# Comparison of densities of states near the Fermi level across crystals of space group P3m1

For 8 crystals of space group P3m1, the densities of states near the Fermi level were calculated with PBE, using GPAW, and the results are collected in the following table. The calculations were performed on structures previously relaxed with PBEsol. No calculation is needed for the mean atomic mass, which is determined by the formula of each crystal.

| crystal | DOS within 0.2 eV of the Fermi level (states/eV per atom) | mean atomic mass (u) |
|---|---|---|
| ZrSi2SnC2 | 0.56 | 48.35 |
| Al2Ni2Cu | 0.55 | 46.98 |
| Nb3CrMoN5 | 0.44 | 49.67 |
| ZnHgSeO | 0.31 | 90.23 |
| Si2Ge3C3 | 0.27 | 38.76 |
| VAlC2 | 0.27 | 25.49 |
| Si3Ge2C | 0.13 | 40.25 |
| TaAlC2 | 0.12 | 57.99 |

Of the crystals listed, ZrSi2SnC2 has the highest density of states near the Fermi level (0.56 states/eV per atom), while TaAlC2 has the lowest density of states near the Fermi level (0.12 states/eV per atom). For the crystals listed here, the density of states near the Fermi level cannot be predicted from the mean atomic mass in any clear way. The 5 crystals that contain carbon have a mean density of states near the Fermi level of 0.27 states/eV per atom, whereas the mean for the others is 0.43 states/eV per atom.